### Table of shear modulus and refractive index: crystals that contain tin

Calculations with r2SCAN in the unnamed plane-wave code give the shear modulus and refractive index of the 8 crystals that contain tin collected in the table.

```
crystal   structure  shear modulus (GPa)  long-wavelength refractive index
Rb2SnCl6      Fm-3m                 7.80                               1.7
Ge3SnSe8         C2                11.44                               2.5
Ge2SnN4      P2_1/m                60.71                               2.3
Mg2SnO4      spinel                73.07                               1.9
Ge2SnN4       I-42d                80.42                               2.4
SiSnC2         P3m1               124.94                               2.8
Si3SnC4       P-43m               159.71                               2.7
Si4SnC5       I-4m2               167.46                               2.7
```

As a rule, though not always, the crystals whose shear modulus is higher are also those whose refractive index is higher. Not every pair fits, however. For Mg2SnO4 and Ge3SnSe8 the shear modulus is 73.07 GPa and 11.44 GPa, and the refractive index is 1.9 and 2.5, so the higher shear modulus here goes with the lower refractive index. The shear modulus ranges from 7.80 GPa for Rb2SnCl6 to 167.46 GPa for Si4SnC5.